# Crystals of space group Cm: band gap and lattice parameter c

7 crystals of space group Cm. Columns: band gap and lattice parameter c. Values calculated with vdW-DF-cx, run in VASP.

| crystal | band gap (eV) | c (Å) |
|---|---|---|
| ZrSi5Ge6 | 0.0 | 7.6364 |
| HfSi5Ge6 | 0.0 | 7.6192 |
| Na4Se5S | 0.6 | 6.9105 |
| Na4SeS5 | 1.0 | 6.7559 |
| Si2GeSn3N8 | 1.1 | 6.0196 |
| Si5Ge6Sn | 0.2 | 8.0260 |
| Si5Ge6Pb | 0.0 | 8.0675 |

In most rows a larger lattice parameter c goes with a smaller band gap. Exception: Si5Ge6Sn has the larger lattice parameter c (8.0260 Å vs 7.6192 Å for HfSi5Ge6), but its band gap is larger (0.2 eV vs 0.0 eV). The largest lattice parameter c belongs to Si5Ge6Pb (8.0675 Å) and the smallest to Si2GeSn3N8 (6.0196 Å).